Crystals that contain tellurium: minimum optical phonon frequency and volume per atom

Calculated with SevenNet-l3i5 in SevenNet 0.13.0, the minimum optical phonon frequency and volume per atom of 13 crystals that contain tellurium are collected in the table below.

| crystal | structure | min. optical phonon at Γ (cm⁻¹) | volume per atom (Å³) |
|---|---|---|---|
| SrPb2TeO6 | Fm-3m | -203 | 15.88 |
| CaPb2TeO6 | Fm-3m | -184 | 14.74 |
| SnTe2O6 | Pa-3 | -41 | 18.16 |
| NaBiTeO | P4/nmm | -37 | 22.89 |
| Cu3Te2Se | P-6m2 | -34 | 23.96 |
| Cd4Fe2Te3Se3 | Pm | 25 | 30.23 |
| Ba2CuTe3 | P-6 | 25 | 48.29 |
| Mg2HgTe2Se | P3m1 | 26 | 32.81 |
| MgZn2CdTe4 | Cm | 32 | 32.45 |
| YAgTeS | R3m | 35 | 25.00 |
| GeTeO4 | Cmmm | 48 | 12.06 |
| RuTe2 | Pa-3 | 67 | 22.53 |
| Al3Te2S | P-3m1 | 72 | 21.81 |

Minimum optical phonon frequency shows no clear dependence on volume per atom here. Minimum optical phonon frequency ranges from -203 cm⁻¹ for SrPb2TeO6 to 72 cm⁻¹ for Al3Te2S. As is usual for phonon tables, imaginary frequencies appear with a negative sign. A structure with such a frequency is not stable in this form. Whether every crystal listed here can actually be made is not settled by these calculations. Some are known only on paper.